The table below lists 12 crystals that contain hydrogen. For each crystal it gives the band gap, volume per atom and density. All values were calculated with rSCAN in VASP 6.6.1.

\begin{tabular}{lrrr}
\hline
crystal & band gap (eV) & volume per atom (Å³) & density (g/cm³) \\
\hline
ZrH (P4\_2/mmc) & 0.00 & 13.07 & 5.859 \\
YbH2 (Pnma) & 3.43 & 10.91 & 8.883 \\
YHO2 (Pnma) & 5.38 & 11.95 & 4.237 \\
LiHF2 (R-3m) & 9.14 & 8.14 & 2.344 \\
BaSrH3NO6 (P-6) & 3.18 & 12.16 & 3.848 \\
ScHO2 (Pnma) & 5.21 & 9.83 & 3.291 \\
GaHO2 (Pnma) & 4.31 & 8.18 & 5.214 \\
LaH2 (fluorite) & 0.00 & 15.09 & 5.171 \\
AgHF2 (R-3m) & 1.91 & 13.79 & 4.420 \\
AlHO2 (Pnma) & 6.73 & 7.27 & 3.425 \\
KH (rock salt) & 3.81 & 22.45 & 1.483 \\
Ba2H3NO6 (P-62m) & 3.08 & 13.28 & 4.041 \\
\hline
\end{tabular}

A pattern appears when we sort by band gap. As the band gap becomes larger, the volume per atom mostly becomes smaller. Some crystals may break the pattern. Here is one exception. The band gap of KH is 3.81 eV, and that of ZrH is 0.00 eV. So KH has the larger band gap. But the volume per atom of KH is larger: 22.45 Å³, compared with 13.07 Å³ for ZrH.